Below are 8 crystals of two elements. Their density, longitudinal speed of sound, Poisson's ratio and Debye temperature were calculated using PBE as implemented in the unnamed plane-wave code.

| crystal | structure | density (g/cm³) | longitudinal speed of sound (km/s) | Poisson's ratio | elastic Debye temperature (K) |
|---|---|---|---|---|---|
| Nb3Si | Pm-3n | 7.6 | 6.17 | 0.31 | 425.3 |
| Au2O3 | Fdd2 | 10.5 | 3.60 | 0.29 | 269.5 |
| BaO2 | I4/mmm | 5.5 | 4.54 | 0.28 | 323.8 |
| ScS | rock salt | 3.6 | 6.93 | 0.27 | 494.8 |
| CrN | WC type | 6.8 | 9.87 | 0.23 | 958.9 |
| SiGe3 | Cm | 4.5 | 5.49 | 0.20 | 390.9 |
| Si3N4 | Fd-3m | 3.9 | 12.58 | 0.17 | 1275.8 |
| B2Te5 | I4/m | 5.6 | 2.76 | 0.12 | 195.0 |

Put in order of longitudinal speed of sound, the crystals are also in order of Debye temperature. At the top end, Si3N4 reaches a longitudinal speed of sound of 12.58 km/s, and at the bottom end B2Te5 has 2.76 km/s.